This table reports calculated basal-plane phonon-limited resistivity at 300 K, density of states near the Fermi level and volume per atom for 13 crystals that contain germanium. The calculations were made with r2SCAN in the unnamed code.

```
crystal	structure	basal-plane phonon-limited resistivity at 300 K (μΩ cm)	DOS within 0.2 eV of the Fermi level (states/eV per atom)	volume per atom (Å³)
TiVGe2	P4/mmm	108.7	0.835	16.400
NiIrGe	P4/nmm	75.3	0.890	13.155
ScNiGe	P-62m	38.6	0.560	15.293
TaRuGe	P-6m2	33.3	0.466	15.256
ZrTaV2Ge2	P4mm	21.2	0.379	15.941
HfTaV2Ge2	P4mm	20.1	0.357	15.732
ZrCuGe2	P4/nmm	19.8	0.392	16.493
BaAl2AuGe	I4mm	19.5	0.276	22.461
CaNi2Ge2	I4/mmm	19.4	0.591	16.357
SrPdGe3	I4mm	18.1	0.364	20.677
TiWGe2	P4mm	13.7	0.479	15.521
CaCu2Ge2	I4/mmm	12.1	0.297	17.235
BaCuGe3	I4mm	10.8	0.197	21.188
```

The table shows a general trend of lower densities of states near the Fermi level in crystals with larger volumes per atom. The tendency does not hold for TiVGe2 and TaRuGe. The volume per atom is 16.400 Å³ for TiVGe2 and 15.256 Å³ for TaRuGe, so it is larger for TiVGe2, whereas the density of states near the Fermi level of TiVGe2 (0.835 states/eV per atom) is higher than that of TaRuGe (0.466 states/eV per atom). With a volume per atom of 16.400 Å³, TiVGe2 is close to ZrCuGe2 at 16.493 Å³. Their densities of states near the Fermi level, 0.835 states/eV per atom and 0.392 states/eV per atom, are clearly different. At 0.890 states/eV per atom, the density of states near the Fermi level of NiIrGe is the highest in the set. The lowest density of states near the Fermi level belongs to BaCuGe3, with 0.197 states/eV per atom. Crystals that contain nickel, of which there are 3, average 0.680 states/eV per atom in density of states near the Fermi level, while the others average 0.404 states/eV per atom.